The table below lists the maximum shift of a host atom and outward shift of the neighbours of 13 point defects in crystals that contain arsenic, calculated with MACE-MPA-0 in MACE 0.3.16.

| crystal | crystal structure | defect | max. shift of a host atom (Å) | mean outward shift of neighbours (Å) |
|---|---|---|---|---|
| Al2SbAs | P3m1 | As vacancy, cell of 35 atoms | 1.61 | -0.48 |
| AlIn2As2P | Cm | P vacancy, cell of 35 atoms | 0.52 | -0.42 |
| Ga6AsP5 | P3m1 | P vacancy (site 3 of 5), cell of 47 atoms | 0.59 | -0.37 |
| Ga3InSb2As2 | P3m1 | Ga vacancy (site 2 of 3), +1.6% biaxial strain in the (0001) plane, cell of 31 atoms | 0.28 | -0.26 |
| GaInAsN | P3m1 | As vacancy, cell of 35 atoms | 0.41 | -0.17 |
| Al8AsP7 | R3m | Al vacancy (site 4 of 8), cell of 47 atoms | 0.19 | -0.15 |
| AlGaInAs3 | Imm2 | Ga-on-In antisite, cell of 30 atoms | 0.14 | -0.13 |
| AlGaIn2SbAs3 | Pm | As-on-In antisite (next to 2 As and 2 Sb), cell of 32 atoms | 0.08 | -0.07 |
| AlIn2Sb2As | P3m1 | In-on-Sb antisite (next to 3 Al and 1 In), cell of 24 atoms | 0.11 | -0.03 |
| CeAs | rock salt | Ce vacancy, cell of 31 atoms | 0.07 | 0.07 |
| InPt5As | P4/mmm | Pt-on-As antisite, cell of 28 atoms | 0.08 | 0.07 |
| Al4SbAs2P | Pm | Al-on-As antisite (site 1 of 2), cell of 32 atoms | 0.12 | 0.07 |
| Al3Sb2As | Imm2 | Al-on-As antisite, cell of 30 atoms | 0.11 | 0.08 |

Among these crystals, the largest maximum shift of a host atom belongs to the As vacancy in Al2SbAs, at 1.61 Å, and the smallest to the Ce vacancy in CeAs, at 0.07 Å. Where the outward shift of the neighbours is larger, the maximum shift of a host atom is in most cases smaller. One case against the tendency: the Al-on-As antisite in Al4SbAs2P, with a larger outward shift of the neighbours than the As-on-In antisite in AlGaIn2SbAs3 (0.07 Å against -0.07 Å), has a maximum shift of a host atom of 0.12 Å, which is larger than the 0.08 Å of the As-on-In antisite in AlGaIn2SbAs3.